## Maximum zone-centre phonon frequency without LO shift, elastic constant C11, elastic constant C12 and elastic constant C13 for crystals that contain platinum

The table lists maximum zone-centre phonon frequency without LO shift, elastic constant C11, elastic constant C12 and elastic constant C13 for 15 crystals that contain platinum. I calculated all values with PET-MAD-S 1.6 in UPET.

```
crystal              max. phonon at Γ, no LO shift (cm⁻¹)  C11 (GPa)  C12 (GPa)  C13 (GPa)
Sr2AgPt (R3m)                                      168.76      77.12       53.3       14.8
Sr2CdPt (R3m)                                      165.46      63.64       47.6       17.7
Na7Pt4Sb (R3)                                      234.83      21.86       18.3       18.4
Cd3PtTeSe3 (P4/mmm)                                175.35     136.37       38.9       41.2
Hg3PtTeSe3 (P4/mmm)                                171.32     106.05       39.5       44.8
InAuPtSn (P3m1)                                    168.18     112.29       81.9       57.6
Y2PdPtBi2 (R3m)                                    178.60     142.41       67.0       63.5
Al5Pt (I4/mcm)                                     470.75     206.54       61.6       70.8
Ag3Pt (I4/mmm)                                     176.19     143.24       94.8      102.2
PtSnO2 (R-3m)                                      483.25     156.86       97.4      131.2
NbPtMo2 (P4_2/mmc)                                 303.12     367.75      121.6      134.1
PtRu9 (P-6m2)                                      249.74     466.39      173.6      146.1
PtRhMo2 (P4mm)                                     256.34     403.54      112.1      177.0
NbPtRu2 (P4/mmm)                                   205.82     391.54      172.4      189.1
Pt5Rh (P4/mmm)                                     204.30     299.80      173.1      192.4
```

The elastic constant C13 ranges from 14.8 GPa for Sr2AgPt to 192.4 GPa for Pt5Rh. A higher elastic constant C13 tends to go with a higher elastic constant C11, though not in every case. Pt5Rh and PtRu9 go against this. Pt5Rh has the higher elastic constant C13 (192.4 GPa against 146.1 GPa), yet its elastic constant C11 is lower: 299.80 GPa against 466.39 GPa.

Not all of these crystals are known to be makeable. Some are only hypothetical, and calculations like these do not settle the question.